We calculated the band gap and maximum atomic spin moment of 6 crystals that contain bromine with LDA, using CP2K, and collect the results here. The structures used here come from an earlier relaxation with r2SCAN.

| crystal | band gap (eV) | max. spin moment of an atom (μB) |
|---|---|---|
| MnH4BrClO2 (Cm) | 1.9 | 4.79 |
| Cs2ScCoBr6 (P-3m1) | 0.5 | 1.94 |
| Rb2CuBr2Cl2 (Cmce) | 0.4 | 0.45 |
| Na3CrBr6 (P-31c) | 1.5 | 3.26 |
| MnH4Br2O2 (C2/m) | 1.9 | 4.79 |
| RbVBr3 (P6_3/mmc) | 0.2 | 3.10 |

As a rule, the band gap is larger where the maximum atomic spin moment is larger, with some exceptions. One exception is RbVBr3, with a maximum atomic spin moment of 3.10 μB and a band gap of 0.2 eV, compared with Cs2ScCoBr6, with a maximum atomic spin moment of 1.94 μB and a band gap of 0.5 eV. Its maximum atomic spin moment is larger, but its band gap is smaller.